The table lists the maximum atomic spin moments of 15 crystals of space group Pmmm, calculated with r2SCAN in VASP. The geometries are those obtained from an earlier relaxation with PBE. The mean atomic mass is not a calculated result but follows directly from the chemical formula.

| crystal | max. spin moment of an atom (μB) | mean atomic mass (u) |
|---|---|---|
| NiAg2Pd | 0.827 | 95.21 |
| Ti2NbVS8 | 1.410 | 41.34 |
| Ti2NbVO8 | 1.483 | 30.63 |
| Ti2NbVSe8 | 1.587 | 72.61 |
| CoNiRu2 | 1.657 | 79.94 |
| NbV2MoO8 | 1.661 | 34.89 |
| SrCaTaVO6 | 1.750 | 45.56 |
| CoRu7 | 1.841 | 95.80 |
| CoNiPt2 | 2.210 | 126.95 |
| Cr3SiO8 | 2.366 | 26.01 |
| CdCoO2 | 2.615 | 50.84 |
| Fe3Co4Ni5 | 3.025 | 58.06 |
| Mn2Al4NiHg | 3.138 | 59.64 |
| MgFeO2 | 3.521 | 28.04 |
| MnCoPt2 | 3.947 | 126.01 |

From these values, no systematic dependence of the maximum atomic spin moment on the mean atomic mass can be identified. A mean maximum atomic spin moment of 1.578 μB is obtained for the 5 crystals that contain vanadium, compared with 2.515 μB for the others.

A similar mean atomic mass does not imply a similar maximum atomic spin moment, as seen for CoNiPt2 (126.95 u, 2.210 μB) and MnCoPt2 (126.01 u, 3.947 μB). Of all entries, MnCoPt2 has the largest maximum atomic spin moment, at 3.947 μB, and NiAg2Pd the smallest, at 0.827 μB.